## Computed values of density of states near the Fermi level and work function for films that contain tungsten

The table below lists the density of states near the Fermi level and work function of 11 films that contain tungsten, all calculated with PBEsol in SIESTA. Keep in mind that a different method, PBE, was used to relax the crystal structures before these calculations were done.

```
crystal	crystal structure	film	DOS within 0.2 eV of the Fermi level (states/eV per atom)	work function (eV)
WC(10-10)	NiAs type	7.6 Å	0.337	4.68
WSiC2(11-20)	R3m	4.7 Å	0.443	4.54
W2MoSi6(100)	C2/m	11.8 Å	0.464	4.47
TaW2Mo2(110)	I4/mmm	9.0 Å	0.737	4.40
AlW2N(10-10)	P6_3/mmc	4.9 Å	0.774	4.36
NbWMo2(010)	Cmm2	9.1 Å	0.800	4.27
TiWC2(10-10)	R-3m	5.3 Å	0.470	4.26
Nb2WMo(010)	Cmm2	4.6 Å	1.239	4.19
HfWN2(11-20)	P-6m2	8.8 Å	0.468	3.93
NbW2(100)	Fmmm	6.4 Å	1.221	3.66
TaW(100)	Cmmm	9.7 Å	1.254	3.35
```

If you sort the table by density of states near the Fermi level, you will find that a higher density of states near the Fermi level generally means a smaller work function. Look at AlW2N(10-10) and HfWN2(11-20) to see that the rule is not strict: AlW2N(10-10) has a higher density of states near the Fermi level (0.774 states/eV per atom against 0.468 states/eV per atom), but a larger work function (4.36 eV against 3.93 eV).

Nb2WMo(010) and TaW(100) have nearly the same density of states near the Fermi level, 1.239 states/eV per atom and 1.254 states/eV per atom, but clearly different values of work function: 4.19 eV and 3.35 eV. The 3 crystals that contain niobium have a mean density of states near the Fermi level of 1.087 states/eV per atom, while the rest average 0.618 states/eV per atom. At one end of the range is TaW(100), whose density of states near the Fermi level is highest in the table at 1.254 states/eV per atom, and at the other end is WC(10-10), whose density of states near the Fermi level is lowest, at 0.337 states/eV per atom.